**A table of density and effective electron mass for crystals that contain silicon**

This table brings together 10 crystals that contain silicon and their density and effective electron mass. The numbers come from PBE calculations run in VASP.

```
crystal,density (g/cm³),electron mass (mₑ)
HfSiGe2O8 (P-1),6.62,0.334
ZrSi2SnO8 (Immm),5.25,0.338
Si4GePbN8 (Pm),4.95,0.518
RbGaSiO4 (P6_3),3.64,0.452
Mg2SiO4 (spinel),3.46,0.381
TiSi5C6 (R3),3.30,0.699
Y2Si3P4O3 (P-42_1m),3.26,0.634
Zr2TiSi3O12 (P2),2.83,2.165
SiGeO4 (P-6m2),2.37,0.514
SiS2 (P6_222),1.90,0.310
```

The effective electron mass does not follow the density in any obvious way across this set of crystals. If we split the table, the 3 crystals that contain germanium come to a mean density of 4.65 g/cm³, against 3.38 g/cm³ for all others.